Calculated volume per atom and density for crystals that contain selenium

Using UPET at the PET-OMAD-S level, we calculated the volume per atom and density of 8 crystals that contain selenium. The values are listed below. Note the mean atomic mass column: it comes straight from the formula rather than from the calculations.

| crystal | structure | volume per atom (Å³) | mean atomic mass (u) | density (g/cm³) |
|---|---|---|---|---|
| Cu2Se | antifluorite | 15.57 | 69 | 7.327 |
| GePbSeS | Pmn2_1 | 24.07 | 98 | 6.740 |
| Cd2HgSe2S | Imm2 | 27.16 | 103 | 6.270 |
| ZrTiSe4 | P-4m2 | 22.01 | 76 | 5.721 |
| TeSe5 | C2 | 25.30 | 87 | 5.716 |
| SiGeSn2Se8 | P-1 | 24.26 | 81 | 5.532 |
| ZnCd7TeSe3S4 | Pm | 26.32 | 84 | 5.303 |
| MgZn2Se3 | P3m1 | 23.58 | 65 | 4.601 |

The volume per atom ranges from 15.57 Å³ for Cu2Se to 27.16 Å³ for Cd2HgSe2S. The mean atomic mass and the volume per atom broadly move together. A crystal with a higher mean atomic mass will usually have a larger volume per atom, though not always. The trend does not hold everywhere. Compare GePbSeS and ZnCd7TeSe3S4, with a mean atomic mass of 98 u and 84 u respectively. Although GePbSeS has the higher mean atomic mass, its volume per atom of 24.07 Å³ is smaller than the 26.32 Å³ found for ZnCd7TeSe3S4. The 3 crystals that contain sulfur have a mean volume per atom of 25.85 Å³, compared with 22.14 Å³ for the others.